# Computed formation energy and basal-plane lattice thermal conductivity at 300 K of crystals of space group P3m1

The following table gives the formation energy and basal-plane lattice thermal conductivity at 300 K of 7 crystals of space group P3m1. The values are results of PBEsol calculations carried out in VASP. The mean atomic mass is not a calculated result. It follows directly from the chemical formula.

| crystal | formation energy (eV/atom) | mean atomic mass (u) | basal-plane lattice thermal conductivity at 300 K (W/(m K)) |
|---|---|---|---|
| Al3InN4 | −1.0605 | 31 | 119.50 |
| Al2Ga2AsP3 | −0.4400 | 45 | 50.68 |
| MgCdSeS | −0.9340 | 62 | 9.37 |
| MgBeSe2 | −0.9054 | 48 | 16.73 |
| AlIn3N4 | −0.3172 | 53 | 62.53 |
| MgZn2O3 | −1.8981 | 34 | 38.15 |
| ScAlInN3 | −1.0070 | 38 | 9.70 |

The formation energy ranges from −1.8981 eV/atom for MgZn2O3 to −0.3172 eV/atom for AlIn3N4. On the whole, the formation energy is higher where the mean atomic mass is higher. The tendency fails for MgCdSeS relative to Al2Ga2AsP3: the mean atomic mass is higher for MgCdSeS (62 u, as against 45 u), whereas the formation energy is lower (−0.9340 eV/atom, as against −0.4400 eV/atom).